A table of crystals with the Heusler structure with their density, maximum atomic spin moment and lattice parameter a

Here are 6 crystals with the Heusler structure. For each one the table gives the density, maximum atomic spin moment and lattice parameter a. These are calculated values, from PBE runs in GPAW. With PBE, expect volumes slightly above measured values. The densities will be slightly low as a result.

| crystal | density (g/cm³) | max. spin moment of an atom (μB) | a (Å) |
|---|---|---|---|
| FeCoNi2 | 8.5 | 2.78 | 5.664 |
| MnGaNi2 | 8.2 | 3.31 | 5.810 |
| AlCo2Ru | 8.1 | 1.52 | 5.855 |
| CdNi2Ru | 9.9 | 1.31 | 6.056 |
| MnNi2Sb | 8.8 | 3.48 | 6.057 |
| FeRu2Sn | 10.4 | 3.07 | 6.225 |

The density ranges from 8.1 g/cm³ for AlCo2Ru to 10.4 g/cm³ for FeRu2Sn. On the whole, a crystal with a higher density also has a larger lattice parameter a. This is a tendency, not a law. FeCoNi2 and AlCo2Ru break the pattern. With 8.5 g/cm³ against 8.1 g/cm³, FeCoNi2 has the higher density. Its lattice parameter a of 5.664 Å is smaller than the 5.855 Å of AlCo2Ru. Take the averages. The 3 crystals that contain ruthenium come to 9.5 g/cm³ in density, and the rest to 8.5 g/cm³.